**Crystals that contain sulfur: effective electron mass, effective hole mass and band gap**

This entry collects effective electron mass, effective hole mass and band gap of 12 crystals that contain sulfur. We calculated everything with LDA, using SIESTA.

```
crystal	structure	electron mass (mₑ)	hole mass (mₑ)	band gap (eV)
CdPbSeS	P3m1	0.4	0.6	0.85
Al2CuAsS2	I-4m2	0.3	0.4	1.01
Mg2ZnCdSO3	Pm	0.2	0.5	0.71
Mg2Cd4SeS5	P3m1	0.1	0.4	1.05
Zn4TeSeS2	Pm	0.1	0.3	0.69
Ga2SeS	C2/m	0.1	0.3	1.04
Zn4TeSe2S	P3m1	0.1	0.3	0.39
Zn2TeS	R3m	0.1	0.2	0.30
Zn5Te2SeS2	R3m	0.1	0.2	0.35
ZnCd2HgS4	Pc	0.1	0.2	0.82
GaIn3Se2S2	P3m1	0.1	0.2	0.35
MgHg2S3	P3m1	0.1	0.1	0.35
```

The band gap of Mg2Cd4SeS5 is largest in the table at 1.05 eV, while that of Zn2TeS is smallest at 0.30 eV. Effective hole mass and band gap tend to go up together here: where the effective hole mass is larger, the band gap is mostly larger as well. Compare Mg2ZnCdSO3 with Ga2SeS: effective hole mass is 0.5 mₑ and 0.3 mₑ, band gap is 0.71 eV and 1.04 eV. So Mg2ZnCdSO3 has the larger effective hole mass but the smaller band gap. Likewise for Zn4TeSe2S and ZnCd2HgS4: with 0.3 mₑ against 0.2 mₑ, Zn4TeSe2S has the larger effective hole mass, yet Zn4TeSe2S is the one whose band gap is smaller (0.39 eV vs. 0.82 eV). Splitting the table: the 4 crystals that contain tellurium average 0.43 eV in band gap, the rest 0.77 eV. Usually the band gaps from LDA fall below the measured ones. One caveat: calculations of this type can't tell whether all of these crystals can be made, and some are only on paper.